# Calculated defect formation energy and maximum shift of a host atom for point defects in crystals that contain indium

The table lists defect formation energy and maximum shift of a host atom for 18 point defects in crystals that contain indium, calculated with SevenNet-0+D3(BJ) in SevenNet 0.13.0.

| crystal | crystal structure | defect | defect formation energy (eV) | max. shift of a host atom (Å) |
|---|---|---|---|---|
| In3As2P | I-4m2 | As interstitial, −1.5% biaxial strain in the (001) plane, cell of 31 atoms | 2.0 | 1.16 |
| InTe | P6_3/mmc | Te vacancy, cell of 31 atoms | 1.6 | 0.51 |
| In3SbAs2 | Pm | Sb-on-In antisite (site 1 of 6), cell of 24 atoms | 0.9 | 0.21 |
| GaInAs2 | R3m | In-on-Ga antisite, cell of 28 atoms | 0.2 | 0.14 |
| AlIn2SbAs2 | P3m1 | Sb vacancy, cell of 23 atoms | 1.0 | 0.64 |
| AlIn3N4 | Pm | In-on-Al antisite, cell of 32 atoms | 2.5 | 0.25 |
| InSe | P-6m2 | In vacancy (site 2 of 2), cell of 31 atoms | 1.9 | 1.35 |
| ScInO3 | P6_3/mmc | Sc interstitial, cell of 31 atoms | -0.4 | 0.97 |
| AlGaInP3 | Cm | P vacancy (next to 1 Al, 1 Ga and 2 In), +1.6% biaxial strain in the (100) plane, cell of 35 atoms | 2.4 | 0.47 |
| GaInSb2 | P3m1 | Ga interstitial, cell of 37 atoms | 1.0 | 2.74 |
| GaIn3Se2S2 | P3m1 | S vacancy (site 1 of 2), cell of 31 atoms | 2.1 | 0.15 |
| In2SeS | P-3m1 | In-on-S antisite, −1.5% biaxial strain in the (0001) plane, cell of 32 atoms | 1.7 | 0.27 |
| Sc3Zn2InO8 | Cm | Sc vacancy (site 1 of 3), cell of 27 atoms | 12.5 | 0.60 |
| Al2InAsP2 | P3m1 | P vacancy (next to 3 Al and 1 In), cell of 23 atoms | 3.0 | 1.19 |
| AlGa2InAsP3 | Pm | Ga vacancy (next to 4 P), cell of 31 atoms | 2.8 | 0.41 |
| Al2GaIn2N5 | R3m | Al-on-In antisite (site 1 of 2), cell of 30 atoms | -3.4 | 0.23 |
| AlGaIn2AsP3 | Amm2 | P vacancy (next to 1 Al, 1 Ga and 2 In), cell of 31 atoms | 2.3 | 0.53 |
| AlInO3 | R32 | Al vacancy, cell of 39 atoms | 11.4 | 0.26 |

The defect formation energy ranges from -3.4 eV for the Al-on-In antisite in Al2GaIn2N5 to 12.5 eV for the Sc vacancy in Sc3Zn2InO8. Maximum shift of a host atom and defect formation energy show no clear relation in this table. The 3 crystals that contain oxygen have a mean defect formation energy of 7.8 eV, the others one of 1.5 eV. All defects are neutral. Their energies are for atoms exchanged with the pure elements.